Using VASP 6.6.1 at the LAK level, we calculated the formation energy, volume per atom and minimum direct gap of 7 crystals of two elements. The results are tabulated below. The mean atomic mass column is taken from the formula rather than from the calculations.

| crystal | structure | mean atomic mass (u) | formation energy (eV/atom) | volume per atom (Å³) | minimum direct gap (eV) |
|---|---|---|---|---|---|
| RbBr | rock salt | 82.7 | -2.130 | 40.7 | 4.81 |
| CaTe | rock salt | 83.8 | -1.742 | 33.4 | 3.24 |
| SrSe | rock salt | 83.3 | -2.307 | 31.6 | 3.43 |
| RuGe | P2_13 | 86.8 | -0.282 | 14.9 | 0.34 |
| SiO2 | P3_221 | 20.0 | -3.070 | 12.5 | 6.83 |
| SiC3 | P3m1 | 16.0 | 0.440 | 8.2 | 3.96 |
| B4C | R-3m | 11.1 | -0.081 | 7.5 | 1.99 |

The largest volume per atom in the table belongs to RbBr, at 40.7 Å³, and the smallest to B4C, at 7.5 Å³. Sorting the table by mean atomic mass shows the volume per atom generally increasing as well, with some exceptions. RuGe and RbBr go against this tendency. RuGe has the higher mean atomic mass (86.8 u against 82.7 u), yet its volume per atom is smaller (14.9 Å³ against 40.7 Å³).